Below are volume per atom and band gap of 8 crystals of space group Cm that contain phosphorus. All values were calculated in the unnamed plane-wave code with PBE.

```
crystal     volume per atom (Å³)  band gap (eV)
La2TaPO8                   12.69            2.5
Al2GaAs2P                  22.63            1.5
Al2AsP                     22.14            1.5
Al5Sb2As2P                 25.36            1.0
Ga2AsP                     22.22            0.8
GaIn3P4                    25.00            0.5
In6AsP5                    27.25            0.3
In2AsP                     27.98            0.0
```

In most cases a crystal with a larger band gap has a smaller volume per atom. The trend does not hold for Al2GaAs2P and Ga2AsP. Al2GaAs2P has the larger band gap, 1.5 eV against 0.8 eV, but its volume per atom is larger, 22.63 Å³ against 22.22 Å³. Averaged over the 3 crystals that contain indium, the band gap is 0.3 eV. Over the others it is 1.5 eV.